## Formation energy, effective electron mass and lattice parameter a for a set of crystals of space group F-43m that contain chlorine

Table 1 lists the formation energy, effective electron mass and lattice parameter a of 8 crystals of space group F-43m that contain chlorine, calculated at the PBEsol level with Quantum ESPRESSO 7.5.

| crystal | formation energy (eV/atom) | electron mass (mₑ) | a (Å) |
|---|---|---|---|
| CsRbNaYCl6 | -2.1909 | 1.4 | 10.618 |
| CsKNaYCl6 | -2.1695 | 0.9 | 10.592 |
| CsNaYTlCl6 | -1.9562 | 0.6 | 10.555 |
| CsRbInAgCl6 | -1.4344 | 0.3 | 10.347 |
| CsRbSnCl6 | -1.5847 | 0.5 | 10.227 |
| CsRbPdCl6 | -1.2724 | 0.8 | 10.018 |
| Li6AsClO5 | -1.8992 | 0.6 | 8.394 |
| BaNaSrClO6 | -1.3837 | 0.5 | 7.888 |

Crystals with a larger lattice parameter a tend to have a lower formation energy. For CsRbInAgCl6 and Li6AsClO5, the trend does not hold: the lattice parameter a is 10.347 Å for CsRbInAgCl6 and 8.394 Å for Li6AsClO5, whereas the formation energy is -1.4344 eV/atom and -1.8992 eV/atom, respectively, so the formation energy of CsRbInAgCl6 is higher. Not all of these crystals are necessarily accessible, since calculations of this kind do not address whether they can be made, and some exist only on paper.